# Computed formation energy, minimum optical phonon frequency, mean nearest-neighbour distance and density of crystals of four elements

Here you find 14 crystals of four elements. For each of them, the formation energy, minimum optical phonon frequency, mean nearest-neighbour distance and density were calculated with SevenNet-l3i5 in SevenNet 0.13.0, and the table shows the results.

| crystal | structure | formation energy (eV/atom) | min. optical phonon at Γ (cm⁻¹) | mean nearest-neighbour distance (Å) | density (g/cm³) |
|---|---|---|---|---|---|
| LaYHf2O7 | Imma | -3.577 | -87 | 2.141 | 7.62 |
| Mg2Sn2SeS3 | Cm | -0.830 | 39 | 2.618 | 4.22 |
| Ca2RuSnO6 | P4/mmm | -1.831 | -149 | 2.144 | 5.12 |
| Na2SrTa2Te7 | I4/mmm | -0.470 | -51 | 2.878 | 5.51 |
| NiCu2AuSn4 | P3m1 | -0.121 | 44 | 2.615 | 9.02 |
| RbKHg2F6 | P4/mmm | -2.009 | -72 | 2.486 | 5.44 |
| ZrAgSiAs | P4/nmm | -0.526 | 55 | 2.742 | 6.97 |
| CoNiSiGe | Pmm2 | -0.308 | 53 | 2.348 | 7.36 |
| K3Ta2NbO9 | P4/mmm | -2.591 | -170 | 2.184 | 6.01 |
| HfRuSn2O6 | Fm-3m | -1.640 | -169 | 2.168 | 7.68 |
| LaMg2TaO6 | P4/mmm | -1.988 | -315 | 2.215 | 5.06 |
| LiDy4Cd2Re | R-3m | -0.082 | 22 | 2.977 | 9.02 |
| Pd2Pt2GeSn | Pmmm | -0.411 | 64 | 2.586 | 11.94 |
| YGaIn2N4 | I-4 | -0.412 | 123 | 2.080 | 5.97 |

The formation energy and the minimum optical phonon frequency tend to move together in this table, although not every pair of crystals follows the pattern. One exception is LiDy4Cd2Re, whose formation energy of -0.082 eV/atom is higher than the -0.526 eV/atom of ZrAgSiAs, whilst its minimum optical phonon frequency, 22 cm⁻¹, is lower than 55 cm⁻¹.

Frequencies listed with a minus sign are imaginary frequencies. When one appears, the structure is not stable in the form given here.